### Computed mean nearest-neighbour distance and surface energy of films with (010) faces that contain oxygen

For 14 films with (010) faces that contain oxygen, I calculated the mean nearest-neighbour distance and surface energy with MACE-MPA-0, using MACE 0.3.16. The values are collected below.

```
crystal         crystal structure    film  mean nearest-neighbour distance (Å)  surface energy (J/m²)
ScTaO4(010)                   P-1  15.3 Å                                 1.97                   1.62
ZrGeO4(010)                P2_1/m   5.6 Å                                 1.85                   0.97
Ta2O5(010)                   Pmmn  13.0 Å                                 1.94                   0.69
TiIrO4(010)                  Cmmm   9.7 Å                                 1.95                   0.60
HfO2(010)                  P2_1/c  10.4 Å                                 2.04                   2.38
KLaC2O6(010)                 C2/m   5.0 Å                                 1.56                   0.69
Mg2ZnCdO4(010)               Amm2   8.0 Å                                 1.96                   2.57
MgZn2CdO4(010)                 Cm   8.4 Å                                 1.98                   0.87
GeSnO4(010)                P2_1/c   5.0 Å                                 1.86                   1.07
ZrTiO4(010)                  P2/c  11.0 Å                                 1.95                   1.52
Au2O3(010)                   Fdd2   9.6 Å                                 2.00                   0.96
Ba2LaTaO6(010)               C2/m   6.1 Å                                 2.15                   0.97
ZrHfO4(010)                  Cmmm   6.9 Å                                 2.02                   0.64
Li2TaNbO6(010)               Amm2   6.6 Å                                 1.90                   0.25
```

I see no clear relation between the mean nearest-neighbour distance and the surface energy in this table. The highest surface energy in the table belongs to Mg2ZnCdO4(010) (2.57 J/m²), and the lowest to Li2TaNbO6(010) (0.25 J/m²).